Below are the distance to the site's neighbours and substitution energy of 20 zinc-doped crystals. All values come from calculations with PBEsol in VASP.

```
crystal,crystal structure,defect,mean distance to neighbours (Å),substitution energy (eV)
CuAu3,Cu3Au type,"Zn-doped, cell of 32 atoms",2.8246,-0.453
Cd2HgTe3,Pm,"Zn-doped, cell of 24 atoms",2.6664,0.033
LaMgNi4,F-43m,"Zn-doped, cell of 24 atoms",2.9234,0.081
La3Al11,Immm,"Zn-doped, cell of 28 atoms",3.0609,0.121
CdS,rock salt,"Zn-doped, cell of 32 atoms",2.6249,0.130
GaBP2,P3m1,"Zn-doped, cell of 36 atoms",2.2524,0.175
Ag3Sn,Pmmn,"Zn-doped, cell of 32 atoms",2.9383,0.241
CaMg3,Fm-3m,"Zn-doped, cell of 32 atoms",3.1025,0.250
Be4GaRe,F-43m,"Zn-doped, cell of 24 atoms",2.5893,0.339
Ga6Sb5As,Pmm2,"Zn-doped, cell of 24 atoms",2.5892,0.360
In2SbAs,R3m,"Zn-doped, cell of 28 atoms",2.5463,0.375
GaInAsP,R3m,"Zn-doped, cell of 28 atoms",2.4258,0.421
GaB5As3P3,P3m1,"Zn-doped, cell of 36 atoms",2.2568,0.493
ScAl3In2N6,P3m1,"Zn-doped, cell of 36 atoms",1.9795,0.665
Ga2InP3,P3m1,"Zn-doped, cell of 24 atoms",2.3625,0.826
AlGaIn2P4,P3m1,"Zn-doped, cell of 32 atoms",2.3763,1.184
Co3NiSi8,Pm-3m,"Zn-doped, cell of 24 atoms",2.3801,1.235
GaIn5N6,P31m,"Zn-doped, cell of 36 atoms",2.0769,1.428
Li2O,R-3m,"Zn-doped, +1.6% biaxial strain in the (111) plane, cell of 24 atoms",2.1259,3.969
Li3BN2,P4_2/mnm,"Zn-doped, cell of 24 atoms",1.7525,5.059
```

At 3.1025 Å, the distance to the site's neighbours of Zn-doped CaMg3 is the largest in the set. That of Zn-doped Li3BN2, 1.7525 Å, is the smallest. Taken over the whole table, a smaller distance to the site's neighbours is mostly found together with a higher substitution energy.

The tendency does not hold for Zn-doped CaMg3 and Zn-doped Cd2HgTe3. Of the two, Zn-doped CaMg3 has the higher substitution energy (0.250 eV against 0.033 eV), while its distance to the site's neighbours is larger: 3.1025 Å against 2.6664 Å. Averaged over the 3 crystals that contain nitrogen, the distance to the site's neighbours comes to 1.9363 Å. For the others the mean is 2.5909 Å.

All defects are taken as neutral, with energies referred to atoms exchanged with the pure elements.